Crystals that contain tin: computed minimum direct gaps

Using CP2K with LDA, the minimum direct gaps were calculated for 10 crystals that contain tin, and the table below gives the values. Relaxed structures were taken from a prior step with r2SCAN. The mean atomic mass follows from the chemical formula alone and is not a result of the calculations.

```
crystal                minimum direct gap (eV)  mean atomic mass (u)
SiGe3Sn2N8 (Pm)                            1.6                 42.53
ZnSnO3 (R-3)                               1.4                 46.42
Na2La2Sn3O10 (I4/mmm)                      1.4                 49.41
KLaSn2O6 (P4/mmm)                          1.6                 51.14
Cd2SnO4 (Pbam)                             0.4                 58.22
Cd3Cu2Sn3O8 (C2)                           0.7                 59.28
Si4Ge5Sn (Imm2)                            0.3                 59.42
TiSnPb2O6 (I4mm)                           2.5                 67.70
ZrSnPb2O6 (Amm2)                           2.1                 72.03
MgSnAs2 (I-42d)                            0.5                 73.21
```

TiSnPb2O6 has the largest minimum direct gap in the table, 2.5 eV, and Si4Ge5Sn the smallest minimum direct gap, 0.3 eV. Within this set, the minimum direct gap and the mean atomic mass do not follow each other in any clear way. Taken on their own, the 7 crystals that contain oxygen give a mean minimum direct gap of 1.4 eV, against 0.8 eV for the rest.